### Crystals that contain oxygen: mean nearest-neighbour distance, band gap and net spin moment per atom

Using GPAW 26.7.0 with PBEsol, mean nearest-neighbour distance, band gap and net spin moment per atom were computed for 10 crystals that contain oxygen, and these values make up the table below.

| crystal | structure | mean nearest-neighbour distance (Å) | band gap (eV) | net moment per atom (μB) |
|---|---|---|---|---|
| MnFeO3 | R3c | 1.922 | 0.000 | 1.401 |
| Cs2NiO2 | I4/mmm | 2.223 | 1.057 | 0.400 |
| TaVO4 | Cmc2_1 | 1.940 | 0.223 | 0.333 |
| CdCoSn2O6 | R3 | 2.062 | 0.000 | 0.304 |
| BaSrFeBiO6 | F-43m | 2.121 | 0.000 | 0.295 |
| CeYO3 | P3m1 | 2.297 | 0.000 | 0.200 |
| Na4CuO3 | Cc | 2.089 | 0.346 | 0.125 |
| LaVO3 | cubic perovskite | 2.085 | 0.000 | 0.117 |
| Ni2CuO4 | spinel | 1.923 | 0.000 | 0.107 |
| K2SrNiN6O12 | Fm-3 | 1.515 | 1.101 | 0.091 |

No clear connection between mean nearest-neighbour distance and net spin moment per atom can be read from these values. Both MnFeO3 and TaVO4 have close values of mean nearest-neighbour distance (1.922 Å and 1.940 Å), yet MnFeO3 has a net spin moment per atom of 1.401 μB and TaVO4 one of 0.333 μB. Reading down the column, CeYO3 has the largest mean nearest-neighbour distance, 2.297 Å, and K2SrNiN6O12 the smallest, 1.515 Å.